# Crystals of space group P3m1 that contain phosphorus: computed minimum optical phonon frequency, elastic constant C11, elastic constant C33 and volume per atom

For 15 crystals of space group P3m1 that contain phosphorus, the minimum optical phonon frequency, elastic constant C11, elastic constant C33 and volume per atom were calculated with PBEsol using VASP 6.6.1. The values are given below.

| crystal | min. optical phonon at Γ (cm⁻¹) | C11 (GPa) | C33 (GPa) | volume per atom (Å³) |
|---|---|---|---|---|
| GaB2SbP2 | 84.23 | 213.6 | 261.2 | 16.46 |
| AlGa2P2N | 81.20 | 156.8 | 216.5 | 17.22 |
| In2BAsP2 | 39.65 | 88.6 | 180.5 | 21.45 |
| ZnSiAsP | 65.08 | 129.9 | 159.8 | 20.31 |
| Al4Ga2As5P | 41.02 | 133.8 | 154.2 | 22.41 |
| Ga3As2P | 55.61 | 143.4 | 153.4 | 21.77 |
| ZnGeAsP | 58.08 | 126.9 | 145.6 | 21.20 |
| Ga2SbP | 47.82 | 113.8 | 144.7 | 24.15 |
| MgZn2AsP | 86.87 | 144.9 | 133.6 | 17.86 |
| GaIn5SbP5 | 25.88 | 103.8 | 128.7 | 25.90 |
| ZnSnAsP | 49.79 | 120.3 | 122.3 | 23.62 |
| In6AsP5 | 33.69 | 114.0 | 121.1 | 25.85 |
| ZnPbAsP | 33.40 | 101.8 | 113.5 | 24.72 |
| AlSb2P2N | 31.73 | 115.1 | 92.0 | 20.92 |
| Ca2PI | 61.05 | 60.9 | 71.1 | 31.79 |

A larger volume per atom mostly goes together with a lower elastic constant C33 in this table. Exceptions exist, such as Ga2SbP compared with AlSb2P2N. The volume per atom of Ga2SbP (24.15 Å³) is larger than that of AlSb2P2N (20.92 Å³), but its elastic constant C33 (144.7 GPa) is higher than 92.0 GPa.

The series ZnSiAsP 159.8 GPa, ZnGeAsP 145.6 GPa, ZnSnAsP 122.3 GPa, ZnPbAsP 113.5 GPa differs only in one element, taken from successive rows of the same group. The elastic constant C33 falls steadily along it. Of the crystals listed, 6 contain gallium. Their mean elastic constant C33 is 176.4 GPa, against 126.6 GPa for the remainder. In terms of elastic constant C33, GaB2SbP2 comes out on top with 261.2 GPa, and Ca2PI at the bottom with 71.1 GPa.